Defect formation energy, outward shift of the neighbours and maximum shift of a host atom across point defects in crystals that contain aluminium

Here we collect 12 point defects in crystals that contain aluminium. For each, the defect formation energy, outward shift of the neighbours and maximum shift of a host atom were calculated with PET-OMat-S, using UPET.

```
crystal,crystal structure,defect,defect formation energy (eV),mean outward shift of neighbours (Å),max. shift of a host atom (Å)
Al3In2P5,Imm2,"Al vacancy (site 1 of 2), cell of 29 atoms",5.04,-0.1,0.27
Al2CoIr,P4/mmm,"Ir-on-Co antisite, cell of 32 atoms",-0.63,0.0,0.05
Al3As2P,Cm,"Al vacancy (site 4 of 6), cell of 35 atoms",4.31,-0.1,0.19
Al3FeCo2Ni2,I4mm,"Co-on-Al antisite (site 1 of 3), cell of 32 atoms",1.48,0.0,0.06
CeAl2,cubic Laves,"Ce vacancy, cell of 23 atoms",0.71,0.0,0.17
AlIn5P6,P3m1,"P vacancy (site 1 of 6), cell of 35 atoms",2.06,-0.2,0.20
Al3GaO6,R3,"Ga-on-Al antisite (site 2 of 3), cell of 40 atoms",3.12,0.1,0.07
Al4As3P,Amm2,"P-on-As antisite (site 2 of 2), cell of 64 atoms",-0.30,-0.1,0.07
ScAlN2,P-6m2,"Sc vacancy, cell of 47 atoms",8.62,0.0,0.34
AlAgSe2,I-42d,"Ag vacancy, cell of 31 atoms",0.35,-0.1,0.17
Al10WMo,P312,"Al vacancy (site 5 of 5), cell of 35 atoms",1.55,0.0,0.10
Ti3Al8Mo,Amm2,"Ti vacancy (site 3 of 3), cell of 35 atoms",1.46,0.0,0.09
```

Among these crystals, the Sc vacancy in ScAlN2 has the largest maximum shift of a host atom, at 0.34 Å, and the Ir-on-Co antisite in Al2CoIr the smallest maximum shift of a host atom, at 0.05 Å. There is a general tendency for the defect formation energy to be higher in crystals whose maximum shift of a host atom is larger. An exception appears with the Ce vacancy in CeAl2 and the Ga-on-Al antisite in Al3GaO6. The defect formation energy of the Ce vacancy in CeAl2 is lower (0.71 eV, against 3.12 eV for the Ga-on-Al antisite in Al3GaO6), even though the Ce vacancy in CeAl2 has the larger maximum shift of a host atom (0.17 Å, against 0.07 Å).

Here the defects carry no charge, and any atom added or removed is exchanged with its pure element.